This table holds calculated density and mean nearest-neighbour distance for 9 crystals that contain indium. The method is SevenNet-0, and the program is SevenNet.

```json
[
  {"crystal": "La4InSnPb4", "structure": "P4/m", "density (g/cm³)": 8.36, "mean nearest-neighbour distance (Å)": 3.19},
  {"crystal": "ScInN2", "structure": "C2", "density (g/cm³)": 6.37, "mean nearest-neighbour distance (Å)": 2.28},
  {"crystal": "AlIn2SbP2", "structure": "I4mm", "density (g/cm³)": 5.11, "mean nearest-neighbour distance (Å)": 2.59},
  {"crystal": "AlInCO", "structure": "P3m1", "density (g/cm³)": 4.79, "mean nearest-neighbour distance (Å)": 2.02},
  {"crystal": "In2Bi", "structure": "P6/mmm", "density (g/cm³)": 8.27, "mean nearest-neighbour distance (Å)": 3.22},
  {"crystal": "Al3InO6", "structure": "Pc", "density (g/cm³)": 5.14, "mean nearest-neighbour distance (Å)": 1.91},
  {"crystal": "AlIn2N3", "structure": "P6_3mc", "density (g/cm³)": 5.82, "mean nearest-neighbour distance (Å)": 2.04},
  {"crystal": "LiInO", "structure": "P4_222", "density (g/cm³)": 4.47, "mean nearest-neighbour distance (Å)": 1.98},
  {"crystal": "InAgAu2Sn", "structure": "P3m1", "density (g/cm³)": 10.84, "mean nearest-neighbour distance (Å)": 2.81}
]
```

Crystals with a higher density mostly have a larger mean nearest-neighbour distance as well. Compare Al3InO6 with AlInCO. With 5.14 g/cm³, Al3InO6 has the higher density (against 4.79 g/cm³), yet its mean nearest-neighbour distance of 1.91 Å is smaller than the 2.02 Å of AlInCO.